The electron affinity, ionisation energy and band gap below were calculated for 13 films with (11-20) faces with PBE, using GPAW with local orbitals. All crystal structures had been relaxed with another method, PBEsol, before these runs.

```
crystal          crystal structure              film  electron affinity (eV)  ionisation energy (eV)  band gap (eV)
Si(11-20)                 P6_3/mmc  15.3 Å, H-capped                    3.44                   4.455          1.014
Ga2SbAs(11-20)                 R3m            10.4 Å                    4.00                   4.539          0.541
Si2Ge3Sn(11-20)               P3m1   6.1 Å, H-capped                    3.04                   4.599          1.560
TiSi3C4(11-20)                P3m1             7.8 Å                    4.04                   4.749          0.711
In2SbP(11-20)                 P3m1             8.7 Å                    3.66                   4.817          1.160
Ga2AsP(11-20)                  R3m             5.9 Å                    4.81                   5.111          0.296
NaBiSe2(11-20)                 R3m             9.8 Å                    3.79                   5.149          1.360
Cd2AsI(11-20)                  R3m             4.5 Å                    3.16                   5.404          2.241
Cd2TeSe(11-20)                P3m1             8.9 Å                    3.93                   5.559          1.628
LiAgCl2(11-20)                R-3m             7.4 Å                    3.21                   5.736          2.524
ZnCdSe2(11-20)                P3m1             8.3 Å                    3.97                   5.827          1.858
GaAlN2(11-20)                 P3m1             6.3 Å                    3.57                   5.861          2.295
LiTaO3(11-20)                  R3c            10.3 Å                    3.47                   6.798          3.329
```

The band gap ranges from 0.296 eV for Ga2AsP(11-20) to 3.329 eV for LiTaO3(11-20). Band gap and ionisation energy mostly rise together: a larger band gap usually means a higher ionisation energy. Not all crystals follow this. Si(11-20) has a larger band gap than Ga2AsP(11-20) (1.014 eV against 0.296 eV) but a lower ionisation energy (4.455 eV against 5.111 eV). Si2Ge3Sn(11-20) also deviates. Its band gap of 1.560 eV is larger than the 1.160 eV of In2SbP(11-20), but its ionisation energy of 4.599 eV is lower than the 4.817 eV of In2SbP(11-20).